What follows is a table of 11 crystals of three elements. The band gap, density and volume per atom in it were calculated at the r2SCAN level with VASP. Keep in mind that the mean atomic mass comes from the formula, not from the calculations.

| crystal | structure | band gap (eV) | density (g/cm³) | mean atomic mass (u) | volume per atom (Å³) |
|---|---|---|---|---|---|
| ZnTlBr3 | cubic perovskite | 0.87 | 6.0 | 101.9 | 28.1 |
| ZnAs2C | P-4m2 | 0.00 | 5.5 | 56.8 | 17.1 |
| InB3As4 | I-42m | 0.77 | 5.5 | 55.9 | 16.8 |
| InB3As4 | Amm2 | 0.00 | 5.4 | 55.9 | 17.3 |
| Ga2AsP | P-4m2 | 1.57 | 4.7 | 61.3 | 21.5 |
| RbZnI3 | cubic perovskite | 0.00 | 4.7 | 106.3 | 37.5 |
| Y3AlN4 | Pm | 2.22 | 4.6 | 43.7 | 15.7 |
| KZnI3 | cubic perovskite | 0.00 | 4.4 | 97.0 | 37.0 |
| NaScSe2 | P4/mmm | 0.18 | 4.3 | 56.5 | 21.8 |
| Na2IBr | R-3m | 4.06 | 3.5 | 63.2 | 29.9 |
| SrH2O2 | Pnma | 4.77 | 3.5 | 24.3 | 11.6 |

In this set, RbZnI3 has the largest volume per atom, 37.5 Å³, and SrH2O2 the smallest, 11.6 Å³. Mean atomic mass and volume per atom broadly move in the same direction in this set: a higher mean atomic mass tends to come with a larger volume per atom. ZnTlBr3 and KZnI3 go against the trend. The mean atomic mass is higher for ZnTlBr3 (101.9 u versus 97.0 u), but the volume per atom of ZnTlBr3 (28.1 Å³) is smaller than that of KZnI3 (37.0 Å³). Splitting the table helps here: 3 crystals contain iodine, with a mean volume per atom of 34.8 Å³, while the others average 18.7 Å³.